Overview of minimum optical phonon frequency, transverse speed of sound and elastic constant C12 for crystals of three elements

This page gives calculated minimum optical phonon frequency, transverse speed of sound and elastic constant C12 for 18 crystals of three elements. The calculations were done in MACE 0.3.16 at the MACE-MPA-0 level.

| crystal | min. optical phonon at Γ (cm⁻¹) | transverse speed of sound (km/s) | C12 (GPa) |
|---|---|---|---|
| ScInN2 (P-4m2) | 148 | 2.87 | 63.4 |
| TiMoN (I-4m2) | 127 | 3.39 | 173.5 |
| MgGeN2 (R3m) | 147 | 3.93 | 75.8 |
| AuRhSn2 (P-3m1) | 71 | 1.65 | 90.3 |
| TaNi2Si2 (I4/mmm) | 72 | 2.23 | 164.6 |
| Ti4VN5 (R-3m) | 125 | 5.08 | 134.1 |
| Hf5CrN6 (P4/mmm) | 56 | 2.98 | 210.4 |
| Cd6SeS5 (P-3m1) | 36 | 2.23 | 48.4 |
| Na2AgI3 (P-3m1) | 31 | 1.30 | 16.6 |
| Co2NiRu (P3m1) | 108 | 3.26 | 166.7 |
| Rb3I2Br (P-3m1) | 34 | 1.21 | 6.4 |
| NbVMo2 (P4/mmm) | 166 | 2.69 | 260.7 |
| Zr6ZnSb2 (P-62m) | 74 | 2.62 | 79.0 |
| In5P4N (R3m) | 38 | 2.42 | 50.8 |
| Lu3GaO6 (R3) | 112 | 2.75 | 141.3 |
| TiWN (P3m1) | 71 | 1.91 | 108.0 |
| Ta2NbCo9 (R3m) | 78 | 3.02 | 183.1 |
| HfTi2C3 (P-3m1) | 154 | 4.94 | 117.2 |

Of all crystals in the table, NbVMo2 has the highest minimum optical phonon frequency (166 cm⁻¹) and Na2AgI3 the lowest minimum optical phonon frequency (31 cm⁻¹). On the whole, the minimum optical phonon frequency and the transverse speed of sound go up together: a higher minimum optical phonon frequency tends to come with a higher transverse speed of sound. NbVMo2 and Ti4VN5 do not follow this. The minimum optical phonon frequency of NbVMo2 is higher (166 cm⁻¹ versus 125 cm⁻¹), but its transverse speed of sound of 2.69 km/s is lower than the 5.08 km/s of Ti4VN5. The minimum optical phonon frequency hardly differs between TiMoN (127 cm⁻¹) and Ti4VN5 (125 cm⁻¹). The transverse speed of sound does, though: 3.39 km/s for TiMoN, 5.08 km/s for Ti4VN5.